### Transverse speed of sound and shear modulus of crystals of space group C2/m

Here we look at 13 crystals of space group C2/m. For each one, the transverse speed of sound and shear modulus were computed with PET-MAD-S 1.6, using UPET, and the results are collected in the table.

```
crystal,transverse speed of sound (km/s),shear modulus (GPa)
Zr2TiNbN4,4.161,122.28
Zr2HfN3,3.769,132.11
ZrHf2WC4,3.662,158.32
Sc8TeSe7,3.058,48.06
Sc4Te3Se,2.488,34.02
AlWSe4,2.393,38.39
BaW2O6,2.392,41.87
Zr4W3N7,2.294,55.11
Ga6SbPSe4,2.108,26.94
BaW2S6,1.949,19.24
BaW2Se6,1.850,21.44
Ag2Pt3,1.563,40.34
AlIn2Sb2N,1.349,10.50
```

Of all the crystals listed, Zr2TiNbN4 has the highest transverse speed of sound and AlIn2Sb2N the lowest transverse speed of sound, with 4.161 km/s and 1.349 km/s. As a rough rule, crystals with a higher shear modulus also tend to have a higher transverse speed of sound. The trend breaks for Zr4W3N7 and Sc4Te3Se: Zr4W3N7 has a higher shear modulus (55.11 GPa, against 34.02 GPa for Sc4Te3Se), but the transverse speed of sound of Zr4W3N7 is lower, at 2.294 km/s against 2.488 km/s.